### Crystals of space group Pmc2_1: transverse speed of sound and mean nearest-neighbour distance

Here we look at 10 crystals of space group Pmc2_1. For each one, the transverse speed of sound and mean nearest-neighbour distance were calculated with MACE-MPA-0, using MACE 0.3.16.

```
crystal    transverse speed of sound (km/s)  mean nearest-neighbour distance (Å)
AlBPN                                  3.90                                 1.80
Ti2SiGe                                3.84                                 2.51
ScNbP2                                 3.26                                 2.56
Ni2SiGe                                3.08                                 2.31
MgZnSnO4                               2.95                                 1.99
Ta2NbC3                                2.75                                 2.18
NiIrGe2                                2.36                                 2.43
HfVO4                                  2.32                                 1.88
PdPtSiGe                               2.17                                 2.48
Zn2AgBiO4                              1.42                                 2.09
```

For these crystals, the transverse speed of sound and the mean nearest-neighbour distance do not appear to be related in any clear way.